The values in the table were obtained from PBE calculations in the unnamed plane-wave code and cover the density and volume per atom of 6 crystals of two elements. The column for mean atomic mass was filled in from the formulas, not from the calculations.

| crystal | density (g/cm³) | mean atomic mass (u) | volume per atom (Å³) |
|---|---|---|---|
| Zn5O (P6/mmm) | 4.26 | 57.15 | 22.3 |
| Bi3H8 (P4mm) | 4.17 | 57.73 | 23.0 |
| Ga3P (R-3m) | 5.44 | 60.04 | 18.3 |
| Mg3Te2 (P-3m1) | 3.86 | 65.62 | 28.3 |
| InP (P4/mmm) | 5.50 | 72.90 | 22.0 |
| Re2Sb (Pnnm) | 16.18 | 164.73 | 16.9 |

Of the crystals in the table, Mg3Te2 had the largest volume per atom, at 28.3 Å³, and Re2Sb the smallest volume per atom, at 16.9 Å³. Crystals with a higher density mostly had a smaller volume per atom. Comparing InP with Ga3P went against the tendency: the density of InP was higher (5.50 g/cm³ against 5.44 g/cm³), yet its volume per atom was larger (22.0 Å³ against 18.3 Å³).